Maximum gap near the Fermi level and substitution energy in a set of point defects in crystals that contain bismuth

The table gives calculated maximum gap near the Fermi level and substitution energy for 7 point defects in crystals that contain bismuth. The calculations were done in GPAW 26.7.0 at the PBEsol level.

| crystal | crystal structure | defect | max. gap near the Fermi level (eV) | substitution energy (eV) |
|---|---|---|---|---|
| Bi2Sb2Te3Se3 | – | Cl-doped, sheet, cell of 20 atoms | 0.289 | −0.50 |
| Al8BiAs7 | Pmm2 | Ga-doped, cell of 32 atoms | 0.488 | 0.27 |
| NbZn2BiN4 | Pm | Pb-doped, −0.75% biaxial strain in the (010) plane, cell of 32 atoms | 0.506 | 0.49 |
| AlFeBi2O6 | R3 | Si-doped, cell of 40 atoms | 0.575 | 0.68 |
| BiSbTe3 | – | I-doped, sheet, cell of 20 atoms | 0.620 | −0.03 |
| BaMg2Bi2 | P-3m1 | Te-doped, cell of 30 atoms | 0.637 | −0.47 |
| Cs2AgBiBr6 | Fm-3m | I-doped, cell of 30 atoms | 0.938 | 0.42 |

The substitution energy and the maximum gap near the Fermi level do not seem to be connected in any clear way here. Of all the crystals in the table, I-doped Cs2AgBiBr6 has the largest maximum gap near the Fermi level (0.938 eV) and Cl-doped Bi2Sb2Te3Se3 the smallest (0.289 eV).